Crystals that contain oxygen compared by band gap and density

Here we collect calculated band gap and density for 13 crystals that contain oxygen. The calculations used PBEsol and were run in SIESTA 5.4.2.

| crystal | structure | band gap (eV) | density (g/cm³) |
|---|---|---|---|
| AgSiBO4 | I-4 | 2.5 | 4.465 |
| HfTi3O8 | P-42m | 2.5 | 6.269 |
| BaNbSbO6 | P312 | 2.2 | 5.271 |
| CaMoSnO6 | P312 | 1.9 | 4.830 |
| LiRhO2 | R-3m | 1.3 | 6.277 |
| YZnPO | R-3m | 1.3 | 5.187 |
| TiGeO4 | Cmmm | 1.1 | 5.063 |
| ZrHf2GeO8 | Pmm2 | 1.0 | 8.302 |
| TiSnO2 | P-6 | 0.0 | 5.882 |
| LiAlSn2O6 | P4/mmm | 0.0 | 4.798 |
| MgMnO2 | P3m1 | 0.0 | 3.663 |
| VWO5 | Pmn2_1 | 0.0 | 5.959 |
| TaAlSe2O2 | Cmmm | 0.0 | 7.148 |

The band gap and the density do not appear to be related in any clear way for these crystals. ZrHf2GeO8 has the highest density in the table (8.302 g/cm³), and MgMnO2 the lowest (3.663 g/cm³). A word of caution: calculations like these cannot show whether all of these crystals can be made, and a few of them exist only on paper.